The table below lists the surface energy and mean nearest-neighbour distance of 17 films with (11-20) faces. All values were calculated with PET-OMat-S in UPET 0.3.1.

```json
[
  {"crystal": "Ga2BiSb(11-20)", "crystal structure": "R3m", "film": "4.5 Å", "surface energy (J/m²)": 0.311, "mean nearest-neighbour distance (Å)": 2.6865},
  {"crystal": "CaAl2GaAs(11-20)", "crystal structure": "P3m1", "film": "8.5 Å", "surface energy (J/m²)": 0.651, "mean nearest-neighbour distance (Å)": 2.6510},
  {"crystal": "RuW(11-20)", "crystal structure": "R-3m", "film": "5.5 Å", "surface energy (J/m²)": 2.626, "mean nearest-neighbour distance (Å)": 2.6088},
  {"crystal": "ZrS(11-20)", "crystal structure": "WC type", "film": "8.6 Å", "surface energy (J/m²)": 1.349, "mean nearest-neighbour distance (Å)": 2.5918},
  {"crystal": "Cd2SeS(11-20)", "crystal structure": "R3m", "film": "8.4 Å", "surface energy (J/m²)": 0.285, "mean nearest-neighbour distance (Å)": 2.5476},
  {"crystal": "FePd(11-20)", "crystal structure": "R-3m", "film": "4.0 Å", "surface energy (J/m²)": 1.734, "mean nearest-neighbour distance (Å)": 2.5326},
  {"crystal": "Ta2AsP(11-20)", "crystal structure": "P-6m2", "film": "10.0 Å", "surface energy (J/m²)": 2.037, "mean nearest-neighbour distance (Å)": 2.5266},
  {"crystal": "CoRh(11-20)", "crystal structure": "R-3m", "film": "7.8 Å", "surface energy (J/m²)": 2.259, "mean nearest-neighbour distance (Å)": 2.5179},
  {"crystal": "Al3Co(11-20)", "crystal structure": "R-3m", "film": "5.6 Å", "surface energy (J/m²)": 1.347, "mean nearest-neighbour distance (Å)": 2.4853},
  {"crystal": "AlInSbP(11-20)", "crystal structure": "P3m1", "film": "4.2 Å", "surface energy (J/m²)": 0.410, "mean nearest-neighbour distance (Å)": 2.4537},
  {"crystal": "TiS(11-20)", "crystal structure": "WC type", "film": "9.7 Å", "surface energy (J/m²)": 1.430, "mean nearest-neighbour distance (Å)": 2.4395},
  {"crystal": "Cu2AsCl(11-20)", "crystal structure": "P3m1", "film": "10.0 Å", "surface energy (J/m²)": -0.067, "mean nearest-neighbour distance (Å)": 2.2954},
  {"crystal": "BaSnF6(11-20)", "crystal structure": "R-3", "film": "7.6 Å", "surface energy (J/m²)": 0.160, "mean nearest-neighbour distance (Å)": 2.0959},
  {"crystal": "Zr2Ti2CN3(11-20)", "crystal structure": "R3m", "film": "4.7 Å", "surface energy (J/m²)": 2.766, "mean nearest-neighbour distance (Å)": 2.0785},
  {"crystal": "B5SbAs4(11-20)", "crystal structure": "R3m", "film": "5.2 Å", "surface energy (J/m²)": 1.306, "mean nearest-neighbour distance (Å)": 2.0625},
  {"crystal": "MgZnO2(11-20)", "crystal structure": "P3m1", "film": "6.5 Å", "surface energy (J/m²)": 1.119, "mean nearest-neighbour distance (Å)": 1.9295},
  {"crystal": "VSiC2(11-20)", "crystal structure": "R3m", "film": "9.2 Å", "surface energy (J/m²)": 2.099, "mean nearest-neighbour distance (Å)": 1.8674}
]
```

Of all entries, Ga2BiSb(11-20) shows the largest mean nearest-neighbour distance, at 2.6865 Å, while VSiC2(11-20) shows the smallest mean nearest-neighbour distance, at 1.8674 Å. No clear trend links the surface energy to the mean nearest-neighbour distance in this table. Cd2SeS(11-20) and FePd(11-20) have nearly the same mean nearest-neighbour distance (2.5476 Å and 2.5326 Å), but their surface energy differs clearly: 0.285 J/m² for Cd2SeS(11-20) and 1.734 J/m² for FePd(11-20).